### On the net spin moments per atom of crystals that contain oxygen

The following table holds calculated net spin moments per atom for 10 crystals that contain oxygen. The calculations used PBE+U and were run in SIESTA 5.4.2. Before these calculations, the structures were relaxed with PBEsol. The mean atomic mass is not a result of the calculations but follows directly from the formula.

| crystal | mean atomic mass (u) | net moment per atom (μB) |
|---|---|---|
| Ni2P2O7 (P2_1/c) | 26 | 0.364 |
| CuSO4 (Cmcm) | 27 | 0.167 |
| NaMnO2 (P2/c) | 27 | 0.000 |
| Cu2SeSO8 (Amm2) | 31 | 0.167 |
| Ca2NiMoO6 (Fm-3m) | 33 | 0.200 |
| Sr2MnGeO6 (P-3m1) | 40 | 0.300 |
| NiWO4 (P2/c) | 51 | 0.333 |
| KHf2FeO6 (Amm2) | 55 | 0.500 |
| LuCrO3 (Pnma) | 55 | 0.600 |
| BaMnWSnO6 (F-43m) | 59 | 0.500 |

On the whole, a higher mean atomic mass goes with a larger net spin moment per atom. Compare Cu2SeSO8 and Ni2P2O7: the first has the higher mean atomic mass, 31 u against 26 u, but its net spin moment per atom is smaller, 0.167 μB against 0.364 μB. The largest net spin moment per atom in the table belongs to LuCrO3, the smallest net spin moment per atom to NaMnO2. Calculations of this kind do not show whether all of these crystals can be made, and some of them exist only on paper.